## Crystals of space group P4mm that contain germanium: formation energy, Drude plasma energy and lattice parameter a

We have now calculated the formation energy, Drude plasma energy and lattice parameter a for 9 crystals of space group P4mm that contain germanium, using r2SCAN in the unnamed code, and the results are collected in the table. The mean atomic mass is not a calculated result. It follows directly from the formula.

<table>
<tr><th>crystal</th><th>mean atomic mass (u)</th><th>formation energy (eV/atom)</th><th>Drude plasma energy (eV)</th><th>a (Å)</th></tr>
<tr><td>HfTaV2Ge2</td><td>101</td><td>−0.57</td><td>3.419</td><td>3.63</td></tr>
<tr><td>ZrTaV2Ge2</td><td>87</td><td>−0.59</td><td>3.427</td><td>3.64</td></tr>
<tr><td>TiTaV2Ge2</td><td>79</td><td>−0.55</td><td>3.523</td><td>3.57</td></tr>
<tr><td>Ni2Pt2SiGe</td><td>101</td><td>−0.51</td><td>3.626</td><td>3.59</td></tr>
<tr><td>TiIrRuGe</td><td>103</td><td>−0.52</td><td>3.681</td><td>3.15</td></tr>
<tr><td>Ti2W2SiGe</td><td>94</td><td>−0.37</td><td>4.200</td><td>3.69</td></tr>
<tr><td>Ti2Mo2SiGe</td><td>65</td><td>−0.48</td><td>4.338</td><td>3.66</td></tr>
<tr><td>TiWGe2</td><td>94</td><td>−0.14</td><td>5.268</td><td>3.39</td></tr>
<tr><td>VIrRuGe</td><td>104</td><td>−0.24</td><td>5.886</td><td>2.86</td></tr>
</table>

The Drude plasma energy ranges from 3.419 eV for HfTaV2Ge2 up to 5.886 eV for VIrRuGe. Where the formation energy is higher, the Drude plasma energy is usually higher too. A case that breaks the pattern is HfTaV2Ge2 next to ZrTaV2Ge2. Its formation energy is higher, −0.57 eV/atom compared with −0.59 eV/atom, and still its Drude plasma energy is lower, 3.419 eV compared with 3.427 eV. The Drude plasma energy drops steadily along TiTaV2Ge2 3.523 eV, ZrTaV2Ge2 3.427 eV, HfTaV2Ge2 3.419 eV, where only one element moves down its group.

Not every crystal in this list is known to be makeable, and calculations like these cannot tell us. Some exist only on paper.